Results: maximum zone-centre phonon frequency without LO shift and band gap of crystals that contain arsenic

The values of maximum zone-centre phonon frequency without LO shift and band gap shown here for 12 crystals that contain arsenic come from r2SCAN calculations carried out in VASP. The mean atomic mass is not a calculated result. It follows directly from the chemical formula.

| crystal | structure | max. phonon at Γ, no LO shift (cm⁻¹) | band gap (eV) | mean atomic mass (u) |
|---|---|---|---|---|
| InBAsP | Pmm2 | 614.0 | 0.00 | 58 |
| MgBeGe2As4 | I-4 | 476.7 | 0.89 | 60 |
| Al4AsP3 | P-4m2 | 469.6 | 1.72 | 34 |
| Al5GaAs6 | P-4m2 | 396.6 | 1.78 | 55 |
| Ga4AsP3 | P-4m2 | 382.2 | 1.71 | 56 |
| KMgAs | P4/nmm | 301.6 | 1.79 | 46 |
| Ga2SbAs3 | P3m1 | 276.8 | 0.00 | 81 |
| NiAs2 | Pa-3 | 275.2 | 0.00 | 70 |
| CdAs2 | Pna2_1 | 262.6 | 1.20 | 87 |
| GaIn2Sb2As | Imm2 | 223.4 | 0.00 | 103 |
| CsHg4As3 | P4/mmm | 131.0 | 0.00 | 145 |
| Ba3AsN | Pm-3m | 117.2 | 0.22 | 100 |

The maximum zone-centre phonon frequency without LO shift ranges from 117.2 cm⁻¹ for Ba3AsN up to 614.0 cm⁻¹ for InBAsP. A higher mean atomic mass tends to go with a lower maximum zone-centre phonon frequency without LO shift, although not in every case.

One exception is MgBeGe2As4 against KMgAs: MgBeGe2As4 has the higher mean atomic mass (60 u against 46 u), yet its maximum zone-centre phonon frequency without LO shift is higher, at 476.7 cm⁻¹ compared with 301.6 cm⁻¹. Averaged over the 3 entries that contain phosphorus, the maximum zone-centre phonon frequency without LO shift comes to 488.6 cm⁻¹, against 273.5 cm⁻¹ for the remaining crystals.